### Values of pair interaction energy and density of states near the Fermi level in point defects in crystals that contain aluminium

Below are calculated pair interaction energy and density of states near the Fermi level for 10 point defects in crystals that contain aluminium. The values come from r2SCAN calculations run in the unnamed plane-wave code.

```
crystal  crystal structure                                       defect  pair interaction energy, negative for attraction (eV)  DOS within 0.4 eV of the Fermi level (states/eV per atom)
Al3Ni2               P-3m1     far pair of Cu dopants, cell of 45 atoms                                                  0.005                                                       0.24
ThAl2          cubic Laves   close pair of Zn dopants, cell of 24 atoms                                                 -0.002                                                       0.77
TaAlCo2            Heusler  middle pair of Ir dopants, cell of 32 atoms                                                 -0.038                                                       0.21
NbAl6W              I4/mmm  middle pair of Zn dopants, cell of 32 atoms                                                  0.125                                                       0.23
TiAl2             I4_1/amd     far pair of Ge dopants, cell of 24 atoms                                                  0.096                                                       0.46
ScAl             CsCl type  middle pair of Au dopants, cell of 32 atoms                                                  0.013                                                       0.57
Mn3Al10           P6_3/mmc   close pair of Ga dopants, cell of 26 atoms                                                 -0.030                                                       0.40
AlPd             CsCl type  middle pair of Ga dopants, cell of 32 atoms                                                  0.001                                                       0.32
AlNi             CsCl type   close pair of Si dopants, cell of 32 atoms                                                  0.118                                                       0.31
AlRh             CsCl type     far pair of Co dopants, cell of 32 atoms                                                  0.016                                                       0.32
```

In this set, knowing the pair interaction energy gives no useful indication of the density of states near the Fermi level. The pair interaction energy ranges from -0.038 eV for TaAlCo2 (middle pair of Ir dopants) to 0.125 eV for NbAl6W (middle pair of Zn dopants).